# Calculated densities of states near the Fermi level of crystals that contain titanium

This entry collects the densities of states near the Fermi level of 11 crystals that contain titanium. The values are results of PBEsol calculations performed with CP2K 2026.2. All structures used here were first relaxed with PBE. The mean atomic mass given in the table is determined by the composition alone and does not derive from the calculations.

| crystal | DOS within 0.2 eV of the Fermi level (states/eV per atom) | mean atomic mass (u) |
|---|---|---|
| LiTiO2 (I4_1/amd) | 0.306 | 21.70 |
| TiN (rock salt) | 0.415 | 30.94 |
| TiVSi4 (Amm2) | 0.525 | 35.19 |
| TiMoSi4 (Amm2) | 0.587 | 42.69 |
| HfTiSi4 (F222) | 0.345 | 56.45 |
| TiNbInC (P-6m2) | 0.365 | 66.90 |
| TiPdGe (P-62m) | 0.513 | 75.64 |
| TiSnPb2S6 (Pmm2) | 0.115 | 77.33 |
| Hf2TiWC4 (C2/m) | 0.305 | 79.59 |
| HfTiN (Cmmm) | 0.462 | 80.12 |
| TiTaRu2 (P2/m) | 0.867 | 107.74 |

No clear relation between the mean atomic mass and the density of states near the Fermi level can be discerned in this table. The density of states near the Fermi level ranges from 0.115 states/eV per atom for TiSnPb2S6 to 0.867 states/eV per atom for TiTaRu2.